Table of band gaps on the k-point mesh for crystals of space group Ima2

We calculate the band gaps on the k-point mesh of 19 crystals of space group Ima2. We use PBE+U and run the calculations in VASP. The table below shows the results. A gap below 0.1 eV counts as zero. No calculation gives the mean atomic mass. We take it from the formula.

```
crystal    mean atomic mass (u)  gap on the k-point mesh (eV)
VZnTl2F7                  59.82                          2.33
Ta2CdFeO7                 58.38                          1.97
Ba2MnInO5                 58.27                          0.00
MgCrTl2F7                 56.19                          3.02
Ba2VGaO5                  52.81                          1.62
Ba2MnCoO5                 52.06                          0.46
Ba2CrCoO5                 51.73                          1.02
KVWO6                     41.10                          2.15
Sr2MnNiO5                 40.99                          0.00
Na2MnTlF7                 39.84                          0.81
Nb2Fe2O7                  37.23                          2.24
Ca2VInO5                  36.21                          0.42
V2ZnCdO7                  35.61                          1.73
NbVZn2O7                  35.15                          1.99
Mg2MnGaO5                 28.14                          0.82
Na2ZnCoF7                 27.57                          1.32
Ca2AlCoO5                 27.34                          0.84
Na2CaFeF7                 24.99                          4.12
Li2ZnNiF7                 24.63                          1.71
```

The mean atomic mass neither rises nor falls in any clear way with the band gap on the k-point mesh here. The mean band gap on the k-point mesh is 2.78 eV for the 3 crystals that contain iron and 1.26 eV for all others. Ta2CdFeO7 and NbVZn2O7 have nearly the same band gap on the k-point mesh, 1.97 eV and 1.99 eV. Their mean atomic mass differs clearly: 58.38 u against 35.15 u.